**Comparing ionisation energy and band gap among films that contain cadmium**

Below, 9 films that contain cadmium are compared by their ionisation energy and band gap, each calculated with PBE0@PBE as implemented in GPAW. The geometries were taken from an earlier relaxation carried out with PBEsol.

```
crystal          crystal structure                     film  ionisation energy (eV)  band gap (eV)
ZnCdTe2(11-20)                 R3m                    8.8 Å                   6.076           3.10
ZnCdF4(100)                   Cmmm                   13.9 Å                  10.407           5.38
Cd2As2SeO6(110)                  –  11 Å, Se at the surface                   7.503           3.56
CdPbS2(10-10)                 R-3m                    3.5 Å                   5.111           1.98
RbYCdAs2(010)               Cmc2_1                   15.0 Å                   4.159           1.62
ZnCdSeS(11-20)                P3m1                    6.1 Å                   7.040           3.83
La2CdSnO6(001)              P2_1/c                    6.0 Å                   6.941           4.24
ZnCd3HgTe5(010)                 Cm                    4.5 Å                   6.091           3.28
Na2CdSnSe4(010)               C2/m                    4.0 Å                   6.588           3.65
```

There is a general trend for the ionisation energy to be higher where the band gap is larger. Not every crystal follows this pattern. Compare La2CdSnO6(001) and Cd2As2SeO6(110), whose band gap values are 4.24 eV and 3.56 eV, respectively. Although the band gap of La2CdSnO6(001) is larger, its ionisation energy (6.941 eV) is lower than that of Cd2As2SeO6(110) (7.503 eV).